Point defects in crystals that contain lead: outward shift of the neighbours, maximum shift of a host atom and defect formation energy

The table below lists outward shift of the neighbours, maximum shift of a host atom and defect formation energy for 11 point defects in crystals that contain lead. All values are calculated, using MACE-MPA-0+D3(BJ) in MACE.

```
crystal      crystal structure                                      defect  mean outward shift of neighbours (Å)  max. shift of a host atom (Å)  defect formation energy (eV)
Ba2ZrPbO6                Fm-3m         Pb-on-Ba antisite, cell of 40 atoms                                -0.013                            0.0                         4.380
SnPbO3                    Cmcm         Pb-on-Sn antisite, cell of 30 atoms                                 0.088                            0.1                         2.396
PbTiO3                    P4mm         Ti-on-Pb antisite, cell of 30 atoms                                -0.109                            0.2                        -1.712
TaAlPb2O6                 Pmm2   O vacancy (site 2 of 5), cell of 39 atoms                                 0.265                            0.3                         4.699
PbGeO3        cubic perovskite                 O vacancy, cell of 39 atoms                                 0.063                            0.3                         3.166
ScNbPb2O6                 Amm2                Pb vacancy, cell of 29 atoms                                 0.210                            0.3                         3.524
Cs2PbO3                   Cmcm   O vacancy (3-fold site), cell of 35 atoms                                -0.249                            0.3                         1.576
BaCa2PbO                P4/mmm                Pb vacancy, cell of 29 atoms                                 0.053                            0.3                         2.598
Zn3Cd2PbSe6                 Cm  Cd vacancy (site 2 of 2), cell of 35 atoms                                -0.301                            0.6                         1.712
La2SnPbO6                  R-3                La vacancy, cell of 29 atoms                                 0.361                            0.6                         8.747
ZrTi2Pb3O9                Cmm2                Ti vacancy, cell of 29 atoms                                 0.492                            1.0                        11.842
```

There is a rough trend. A higher defect formation energy mostly comes with a larger outward shift of the neighbours. Compare the Pb-on-Ba antisite in Ba2ZrPbO6 with the Pb-on-Sn antisite in SnPbO3. The Pb-on-Ba antisite in Ba2ZrPbO6 has a higher defect formation energy (4.380 eV against 2.396 eV). Its outward shift of the neighbours, though, is smaller: -0.013 Å against 0.088 Å.

These are neutral defects. Their energies count atoms as exchanged with the pure elements.